# Calculated lattice parameters a for crystals of space group P312

Using Quantum ESPRESSO 7.5 at the PBEsol level, we computed the lattice parameters a of 7 crystals of space group P312. The table collects these results. The mean atomic mass is included for comparison. It is taken from the formula and does not depend on the calculations.

```
crystal,a (Å),mean atomic mass (u)
LiZnAlF6,4.869,23.7
TaAl10W,4.911,52.9
CaLiAlF6,5.000,20.9
AlGaCu2O4,5.038,36.0
BaTaSbO6,5.370,59.6
KPtS6I,6.143,61.5
CdSnPbCl6,6.965,72.3
```

Crystals with a larger lattice parameter a mostly have a higher mean atomic mass as well, although this is a tendency rather than a strict rule. A counterexample is found in CaLiAlF6 and LiZnAlF6: 5.000 Å against 4.869 Å in lattice parameter a, so CaLiAlF6 has the larger lattice parameter a, but 20.9 u against 23.7 u in mean atomic mass, so its mean atomic mass is lower.

Whether all of these crystals can be made is not something these calculations can show, and some of them exist only on paper.